## Calculated mean nearest-neighbour distance and density of states near the Fermi level for crystals of four elements

Calculated with PBEsol in GPAW, the mean nearest-neighbour distance and density of states near the Fermi level of 18 crystals of four elements are listed here. The mean atomic mass column follows directly from each formula.

| crystal | structure | mean nearest-neighbour distance (Å) | mean atomic mass (u) | DOS within 0.2 eV of the Fermi level (states/eV per atom) |
|---|---|---|---|---|
| Ba2TaSnO6 | P4/mmm | 2.2074 | 67.03 | 0.07 |
| SrCaRu2O6 | Fm-3m | 2.1042 | 42.58 | 0.50 |
| TaNi3Si3Ge | Pm | 2.3567 | 64.24 | 0.42 |
| TiCdTeO2 | P4/mmm | 2.2621 | 63.98 | 0.23 |
| Nb4WC2N3 | P-6m2 | 2.2029 | 62.15 | 0.35 |
| HfSeSN2 | I-4m2 | 2.1026 | 63.51 | 0.55 |
| AlInB2Sb4 | P222 | 2.5000 | 81.31 | 0.38 |
| BaFe2SbP | I4mm | 2.4735 | 80.35 | 0.72 |
| BaGaCuH6 | F-43m | 1.9102 | 30.74 | 0.12 |
| MgZnAg2H6 | Fm-3m | 1.9522 | 31.15 | 0.07 |
| NaLaNb2O6 | P4/mmm | 2.1468 | 44.37 | 0.28 |
| CoNi2Pt3Si3 | P3m1 | 2.3107 | 93.98 | 0.46 |
| InGeBiTe4 | I-4m2 | 2.9658 | 129.55 | 0.37 |
| NbSn2BiO6 | P4/mmm | 2.2035 | 63.53 | 0.26 |
| YMgScOs | F-43m | 2.9447 | 87.10 | 0.68 |
| Ti2SnPbS6 | P4/mmm | 2.5375 | 61.40 | 0.31 |
| TaGeSnC | Pmm2 | 2.2352 | 96.08 | 0.50 |
| MgInB2C2 | Pmm2 | 1.9067 | 30.79 | 0.18 |

The mean nearest-neighbour distance is largest for InGeBiTe4 and smallest for MgInB2C2. Broadly, mean nearest-neighbour distance rises with mean atomic mass. The tendency fails for Ba2TaSnO6 and Ti2SnPbS6: mean atomic mass 67.03 u against 61.40 u, mean nearest-neighbour distance 2.2074 Å against 2.5375 Å. The crystal with the higher mean atomic mass, Ba2TaSnO6, has the smaller mean nearest-neighbour distance.

Calculations of this kind do not establish that all of these crystals can be made. Some exist only on paper.